Here are calculated values for 10 crystals of space group P-6m2, covering formation energy, maximum zone-centre phonon frequency without LO shift and mean nearest-neighbour distance, obtained with PET-OMat-S using UPET 0.3.1.

```
crystal      formation energy (eV/atom)  max. phonon at Γ, no LO shift (cm⁻¹)  mean nearest-neighbour distance (Å)
Mn2CdSb                           0.297                                   200                               2.7602
ZrCo6Si2Pb4                       0.164                                   289                               2.6103
TaRu2N3                           0.148                                   570                               2.1346
RuMoN2                            0.136                                   629                               2.1482
NbMnFe4                          -0.019                                   354                               2.4660
Ga2Ag3Au3                        -0.069                                   154                               2.8937
Cd2AsBr                          -0.270                                   136                               2.8995
ZrAlInC                          -0.283                                   544                               2.4193
Y2MgTe4                          -1.032                                   230                               2.8911
BaSrZr2Se6                       -1.527                                   283                               2.8761
```

As a rough rule in this table, the maximum zone-centre phonon frequency without LO shift is lower for crystals whose mean nearest-neighbour distance is larger, although not every pair follows it. One pair that goes against the trend is RuMoN2 and TaRu2N3. The mean nearest-neighbour distance is 2.1482 Å for RuMoN2 and 2.1346 Å for TaRu2N3, while the maximum zone-centre phonon frequency without LO shift is 629 cm⁻¹ and 570 cm⁻¹, so the maximum zone-centre phonon frequency without LO shift of RuMoN2 is higher despite its larger mean nearest-neighbour distance. RuMoN2 has the highest maximum zone-centre phonon frequency without LO shift in the table at 629 cm⁻¹, while Cd2AsBr has the lowest at 136 cm⁻¹.